This memo covers 13 point defects in crystals that contain oxygen. For each one the table gives outward shift of the neighbours, defect formation energy and maximum shift of a host atom, as calculated with PBEsol in VASP.

```
crystal     crystal structure                                                                       defect  mean outward shift of neighbours (Å)  defect formation energy (eV)  max. shift of a host atom (Å)
SiSn3O8                  Cmmm                                   Sn vacancy (site 1 of 2), cell of 23 atoms                                 0.072                          10.8                          0.180
Ba2ZrHfO6               Fm-3m                                                 Hf vacancy, cell of 39 atoms                                 0.096                          17.2                          0.137
MgZn2CdO4                P3m1                            Mg-on-Zn antisite (site 2 of 2), cell of 32 atoms                                -0.001                          -2.5                          0.024
Ir2Pb2O7                Fd-3m                                                 Ir vacancy, cell of 43 atoms                                 0.196                           4.9                          0.230
NaRhO2                   R-3m  Rh-on-Na antisite, −3% biaxial strain in the (0001) plane, cell of 28 atoms                                -0.043                           5.0                          0.076
MgZnO2                  P-3m1                                   O vacancy (next to 6 Zn), cell of 47 atoms                                -0.077                           4.3                          0.080
Sr2TiNbO6              P4/mmm                                   O vacancy (next to 2 Ti), cell of 29 atoms                                 0.061                           6.1                          0.134
NaAuO2                   Cmcm                                                 Au vacancy, cell of 31 atoms                                 0.184                           3.0                          0.333
MgSc2O4                spinel                                                  O vacancy, cell of 27 atoms                                 0.006                           6.7                          0.087
TiSnPb2O6                 R3m                            Ti-on-Pb antisite (site 2 of 2), cell of 30 atoms                                -0.025                          -0.5                          0.148
MgZnSi2O6                  R3                                                 Mg vacancy, cell of 39 atoms                                 0.065                           8.7                          0.237
BaZrO3       cubic perovskite                                                 Ba vacancy, cell of 39 atoms                                 0.127                           8.7                          0.127
NaLiTaNbO6                 R3                                    O vacancy (3-fold site), cell of 39 atoms                                 0.082                           6.3                          0.200
```

In most cases a larger maximum shift of a host atom goes along with a larger outward shift of the neighbours. The trend breaks for the Mg vacancy in MgZnSi2O6 and the Ba vacancy in BaZrO3. With 0.237 Å against 0.127 Å, the maximum shift of a host atom of the Mg vacancy in MgZnSi2O6 is larger, while its outward shift of the neighbours of 0.065 Å is smaller than the 0.127 Å of the Ba vacancy in BaZrO3. The Au vacancy in NaAuO2 comes out on top for maximum shift of a host atom with 0.333 Å, while the Mg-on-Zn antisite in MgZn2CdO4 sits at the bottom with 0.024 Å. All defects here are neutral. Energies refer to atoms exchanged with the pure elements.